# Overview of surface energy and mean nearest-neighbour distance in films that contain nitrogen

The values below are surface energy and mean nearest-neighbour distance of 11 films that contain nitrogen, computed with PET-MAD-S 1.6 as implemented in UPET 0.3.1.

```
crystal          crystal structure    film  surface energy (J/m²)  mean nearest-neighbour distance (Å)
AlBN2(010)                  Pmn2_1  10.1 Å                    6.1                                 1.63
TiWN(11-20)                   P3m1   7.5 Å                    3.0                                 2.03
YSc5N6(010)                   Cmmm  20.4 Å                    1.6                                 2.21
HfTiN2(110)                 P4/mmm   6.6 Å                    1.4                                 2.14
Sc2InN3(100)                  C2/m   4.8 Å                    2.6                                 2.12
NbN(10-10)               NiAs type   5.2 Å                    2.2                                 2.12
ScN(001)                 rock salt  18.1 Å                    1.5                                 2.21
ScCu2IN2(11-20)              P-6m2   4.8 Å                    0.7                                 2.06
Si3N4(0001)                 P6_3/m   5.8 Å                    2.9                                 1.65
Sc5AlN6(100)                  C2/m   6.6 Å                    1.3                                 2.14
TiN(110)                 rock salt  10.4 Å                    3.1                                 2.05
```

Where the surface energy is higher, the mean nearest-neighbour distance is usually smaller. YSc5N6(010) has a higher surface energy than ScCu2IN2(11-20) (1.6 J/m² against 0.7 J/m²), yet its mean nearest-neighbour distance is larger: 2.21 Å against 2.06 Å.